The formation energy, maximum atomic spin moment and volume per atom of crystals that contain antimony from calculation

The table below lists the formation energy, maximum atomic spin moment and volume per atom of 12 crystals that contain antimony, all calculated with PBE+U in VASP.

```
crystal              formation energy (eV/atom)  max. spin moment of an atom (μB)  volume per atom (Å³)
Gd5Cd2Sb6 (Pbam)                          −0.80                               7.0                  29.2
Gd5Al2Sb6 (Pbam)                          −0.77                               7.1                  28.3
Gd3TiSb5 (P6_3/mcm)                       −0.85                               6.9                  26.0
EuPdSb (Pnma)                             −0.92                               6.7                  24.7
V2Sb3O8 (C2/c)                            −2.03                               1.6                  14.1
VSbO2F2 (C2/c)                            −2.57                               1.9                  14.0
VSbO3 (Cc)                                −2.06                               1.9                  13.8
CrSbO2F2 (C2/c)                           −2.45                               2.9                  13.7
CsNi4SbO7 (Cc)                            −1.38                               1.8                  13.2
VNiSb2O6 (P2_1/c)                         −1.78                               1.8                  12.7
Mn3Co2SbO8 (R-3m)                         −1.81                               4.4                  12.1
FeCoSb2O8 (Imm2)                          −1.73                               4.3                  11.3
```

Crystals with a higher formation energy tend to have a larger maximum atomic spin moment as well, although the trend is not strict. Not every pair follows this pattern. Compare CsNi4SbO7 and CrSbO2F2: CsNi4SbO7 has the higher formation energy, −1.38 eV/atom to −2.45 eV/atom, and still its maximum atomic spin moment, 1.8 μB, is smaller than the 2.9 μB of CrSbO2F2. Gd5Al2Sb6 stands out with the highest formation energy in the table (−0.77 eV/atom), while the lowest formation energy belongs to VSbO2F2 (−2.57 eV/atom). VNiSb2O6 and Mn3Co2SbO8 have nearly the same formation energy, −1.78 eV/atom and −1.81 eV/atom, but clearly different values of maximum atomic spin moment: 1.8 μB and 4.4 μB. The mean formation energy is −1.98 eV/atom for the 8 crystals that contain oxygen and −0.83 eV/atom for all other crystals in the table. Calculations of this kind do not tell us whether all of these crystals can actually be made, and some of them exist only on paper.